We consider 16 crystals that contain arsenic. Their band gaps were calculated at the vdW-DF-C09 level with SIESTA 5.4.2 and are listed in the table. Relaxation of the crystal structures had been carried out earlier, with PBEsol. The column for the mean atomic mass is derived from the formula rather than from the calculations.

| crystal | structure | band gap (eV) | mean atomic mass (u) |
|---|---|---|---|
| Ga5In3As8 | Pm | 0.000 | 80.8 |
| In2AsN | P4/mmm | 0.000 | 79.6 |
| ZnSiBiAs | R3m | 0.000 | 94.3 |
| Ga4InSb4As | R3m | 0.000 | 95.6 |
| Al3In5AsP7 | Cm | 1.305 | 59.2 |
| AlGa3AsP3 | R3m | 1.434 | 50.5 |
| ZrHfAs4 | Pmn2_1 | 0.000 | 94.9 |
| Al4AsP3 | Amm2 | 1.259 | 34.5 |
| GaIn2As3 | Cmcm | 0.000 | 87.4 |
| Ga3AsP2 | I-4m2 | 1.401 | 57.7 |
| Al4AsP3 | Pmm2 | 1.234 | 34.5 |
| Al2BAs3 | P3m1 | 0.523 | 48.3 |
| InBAsP | P3m1 | 0.000 | 57.9 |
| Al5GaAs6 | Pmm2 | 1.471 | 54.5 |
| Al4AsP3 | Pm | 1.357 | 34.5 |
| GaIn2AsP2 | Imm2 | 0.605 | 72.7 |

Although the mean atomic mass of Ga3AsP2 (57.7 u) is close to that of InBAsP (57.9 u), their band gaps differ clearly, at 1.401 eV and 0.000 eV. A higher mean atomic mass is mostly accompanied by a smaller band gap in this set, though not in every case. Compared with Al2BAs3, Al3In5AsP7 has a higher mean atomic mass (59.2 u versus 48.3 u) but a band gap that is larger (1.305 eV versus 0.523 eV), contrary to the general tendency. A mean band gap of 1.226 eV is found for the 7 crystals that contain aluminium, compared with 0.223 eV for the rest.